For 14 crystals that contain zinc, the table gives the formation energy and mean nearest-neighbour distance. These are calculated values, obtained with MACE-MPA-0 in MACE. We include the mean atomic mass for reference. It comes from the chemical formula, not from the calculations.

| crystal | structure | formation energy (eV/atom) | mean nearest-neighbour distance (Å) | mean atomic mass (u) |
|---|---|---|---|---|
| HfZn3SnO7 | I4mm | −1.629 | 1.996 | 50 |
| ZrZnSeO2 | P4/mmm | −1.749 | 2.336 | 54 |
| Zn2CdS3 | P3m1 | −0.732 | 2.385 | 57 |
| Zn2PbS3 | P-3m1 | −0.458 | 2.631 | 72 |
| Zn5TeSeS3 | Imm2 | −0.695 | 2.419 | 63 |
| LaZnTl | P6_3/mmc | −0.373 | 3.003 | 136 |
| Mg2ZnCdO4 | Pm | −2.042 | 2.010 | 36 |
| MnZn2Al2Ni3 | P4mm | −0.372 | 2.510 | 52 |
| Mg3Zn2O5 | Immm | −2.273 | 2.126 | 28 |
| Zn3CuO4 | Pm | −1.285 | 1.985 | 40 |
| Nb4ZnPbC2 | P-6m2 | −0.341 | 2.393 | 84 |
| MnZn2Cu | P4/mmm | −0.036 | 2.605 | 62 |
| LiZnFe2As2 | Pmma | −0.273 | 2.439 | 56 |
| RbScZnN2 | P-4m2 | −0.610 | 2.318 | 45 |

In most of the table, the mean atomic mass grows with the mean nearest-neighbour distance, so that a larger mean nearest-neighbour distance tends to come with a higher mean atomic mass. One exception: MnZn2Al2Ni3 has a larger mean nearest-neighbour distance than Zn2CdS3 (2.510 Å against 2.385 Å), while its mean atomic mass is lower (52 u against 57 u). Of all the crystals in the table, LaZnTl has the largest mean nearest-neighbour distance, 3.003 Å, and Zn3CuO4 the smallest, 1.985 Å.